### Results for crystals that contain oxygen: maximum atomic spin moments

Listed below are the maximum atomic spin moments of 9 crystals that contain oxygen, as calculated with r2SCAN using VASP 6.6.1. The geometries were not relaxed in these calculations but had been optimized earlier with PBE. The mean atomic mass is given for reference and is derived from the chemical formula alone.

```
crystal           mean atomic mass (u)  max. spin moment of an atom (μB)
VWO5 (Pmm2)                         45                              0.64
GaInCuO4 (R3m)                      45                              0.67
GeNi2O4 (I-42m)                     36                              1.63
MgMo2P2O10 (P1)                     29                              1.83
TaNb2VO8 (P-1)                      45                              2.22
LaCrO3 (R-3c)                       48                              2.71
TaNbCr2O8 (C222)                    42                              2.87
MgCr2O4 (spinel)                    27                              2.89
LuAlFeO4 (R3m)                      46                              3.65
```

No clear relation between the mean atomic mass and the maximum atomic spin moment is apparent in this table. A mean maximum atomic spin moment of 2.82 μB is obtained for the 3 crystals that contain chromium, compared with 1.77 μB for the rest.